Calculated net spin moment per atom, density of states near the Fermi level and work function for films that contain cobalt

Listed here are 7 films that contain cobalt together with their net spin moment per atom, density of states near the Fermi level and work function, which were obtained from r2SCAN+rVV10 calculations in VASP. The geometries used here come from an earlier relaxation with PBE.

| crystal | crystal structure | film | net moment per atom (μB) | DOS within 0.2 eV of the Fermi level (states/eV per atom) | work function (eV) |
|---|---|---|---|---|---|
| HfCoSi(110) | half-Heusler | 4.1 Å | 0.1 | 0.836 | 3.61 |
| Fe3Co2Ni(010) | Cmmm | 17.5 Å | 2.2 | 0.748 | 4.85 |
| Fe3Co(110) | Fm-3m | 8.0 Å | 2.5 | 0.602 | 4.96 |
| CoPd(10-10) | R-3m | 6.2 Å | 1.2 | 0.877 | 4.81 |
| Fe4Co(001) | I4/mmm | 7.1 Å | 2.7 | 1.072 | 3.84 |
| Co3Ir(0001) | P6_3/mmc | 8.2 Å | 1.7 | 0.557 | 5.17 |
| CoPd3(111) | Cu3Au type | 4.5 Å | 0.8 | 1.142 | 5.07 |

Here the net spin moment per atom and the density of states near the Fermi level appear to be largely unrelated. On average, crystals that contain iron (3 of them) show a net spin moment per atom of 2.5 μB, and the others one of 0.9 μB. The smallest net spin moment per atom is found for HfCoSi(110) (0.1 μB), the largest net spin moment per atom for Fe4Co(001) (2.7 μB).